Calculated minimum direct gaps of crystals of space group P3m1 that contain phosphorus

Calculations with r2SCAN in GPAW 26.7.0 gave the minimum direct gaps listed here for 14 crystals of space group P3m1 that contain phosphorus. All structures had first been relaxed with PBEsol. The mean atomic mass needed no calculation beyond the formula.

| crystal | mean atomic mass (u) | minimum direct gap (eV) |
|---|---|---|
| AlGa2As2P | 58 | 1.5 |
| GaIn2As2P | 80 | 0.4 |
| AlGa7P8 | 48 | 1.9 |
| Ga6AsP5 | 54 | 1.7 |
| Al2SbP | 52 | 0.7 |
| Al2GaIn3P6 | 54 | 1.2 |
| Ga2InAsP2 | 65 | 1.2 |
| AlGaInP3 | 51 | 1.6 |
| AlGa5As5P | 65 | 1.1 |
| AlIn2As2P | 73 | 1.0 |
| Ga2AsP | 61 | 1.3 |
| In6AsP5 | 77 | 0.8 |
| GaInP2 | 62 | 1.1 |
| Al6AsP5 | 33 | 2.6 |

Al6AsP5 had the largest minimum direct gap, 2.6 eV, and GaIn2As2P the smallest, 0.4 eV. As a tendency, crystals with a larger minimum direct gap showed a lower mean atomic mass. This did not hold for Ga2InAsP2 and Al2SbP. Ga2InAsP2 had a larger minimum direct gap (1.2 eV, against 0.7 eV for Al2SbP), and yet its mean atomic mass was higher: 65 u against 52 u. The minimum direct gap decreased steadily along Al6AsP5 2.6 eV, Ga6AsP5 1.7 eV, In6AsP5 0.8 eV, where only one element changed down its group.